For 9 crystals of space group I-43m, the density and volume per atom were calculated with r2SCAN, using the unnamed code, and are listed in the table. The mean atomic mass comes from the formula of each crystal rather than from the calculations.

| crystal | density (g/cm³) | mean atomic mass (u) | volume per atom (Å³) |
|---|---|---|---|
| Co | 9.011 | 59 | 10.860 |
| Fe | 7.660 | 56 | 12.107 |
| GaIn3P4 | 5.578 | 67 | 20.022 |
| Na3TaSe4 | 4.508 | 71 | 26.050 |
| Na3SbSe4 | 3.992 | 63 | 26.344 |
| Na3NbSe4 | 3.823 | 60 | 25.937 |
| Na3PSe4 | 3.536 | 52 | 24.407 |
| Na3SbS4 | 2.865 | 40 | 23.112 |
| K3SbS4 | 2.621 | 46 | 29.087 |

- The volume per atom ranges from 10.860 Å³ for Co to 29.087 Å³ for K3SbS4.
- Crystals with a larger volume per atom tend to have a lower density.
- Compare Na3TaSe4 with Na3SbS4: the volume per atom is 26.050 Å³ for Na3TaSe4 and 23.112 Å³ for Na3SbS4, so Na3TaSe4 has the larger volume per atom. Its density, however, is higher, 4.508 g/cm³ against 2.865 g/cm³.
- Even with a larger volume per atom, Na3TaSe4 ends up denser than Na3SbS4. Its atoms average 71 u, while those of Na3SbS4 average 40 u, and density is mean atomic mass over volume per atom.
- A further case is Na3SbSe4 compared with Na3PSe4. Although Na3SbSe4 has the larger volume per atom (26.344 Å³ versus 24.407 Å³), its density is higher, at 3.992 g/cm³ versus 3.536 g/cm³.
- Na3SbSe4 takes up more volume per atom than Na3PSe4, yet it is denser. This is explained by its mean atomic mass of 63 u, compared with 52 u, as density is mass over volume per atom.
- Taking only the 5 crystals that contain sodium, the volume per atom averages 25.170 Å³. The remaining crystals average 18.019 Å³.